The table below lists the minimum direct gap, mean nearest-neighbour distance, density and formation energy of 14 crystals of three elements. All values were calculated with vdW-DF-cx in SIESTA.

| crystal | structure | minimum direct gap (eV) | mean nearest-neighbour distance (Å) | density (g/cm³) | formation energy (eV/atom) |
|---|---|---|---|---|---|
| K3LaCl6 | Fm-3m | 4.6 | 3.0252 | 2.12 | -2.2947 |
| LaAlO3 | R-3c | 3.9 | 2.0289 | 6.49 | -3.5565 |
| LaGaO3 | R-3c | 3.6 | 2.0724 | 7.15 | -2.9303 |
| TaNbO5 | P2_1/m | 2.7 | 1.8889 | 6.02 | -2.8996 |
| MgGeO2 | Cmc2_1 | 2.3 | 1.9793 | 4.41 | -1.9585 |
| GeSnO2 | Cm | 1.8 | 2.0405 | 5.78 | -1.2901 |
| Ca2PH | P3m1 | 1.7 | 2.5127 | 1.93 | -0.9058 |
| MoTeSe | P-3m1 | 1.2 | 2.6238 | 7.29 | -0.4086 |
| ScPdSb | half-Heusler | 1.1 | 2.7411 | 7.15 | -1.0219 |
| HfSnC2 | P-4m2 | 0.8 | 2.1798 | 8.21 | 0.3198 |
| LiTaS3 | R3c | 0.8 | 2.3673 | 5.05 | -1.2424 |
| PbSnS2 | P4mm | 0.6 | 2.8072 | 6.45 | -0.5368 |
| GaIn3S6 | R3 | 0.4 | 2.5173 | 4.67 | -0.6825 |
| Si2GeSn | P-4m2 | 0.2 | 2.4955 | 4.15 | 0.1211 |

Of the crystals listed, HfSnC2 has the highest density, at 8.21 g/cm³, and Ca2PH has the lowest density, at 1.93 g/cm³. Knowing the formation energy of a crystal here tells one little about its density.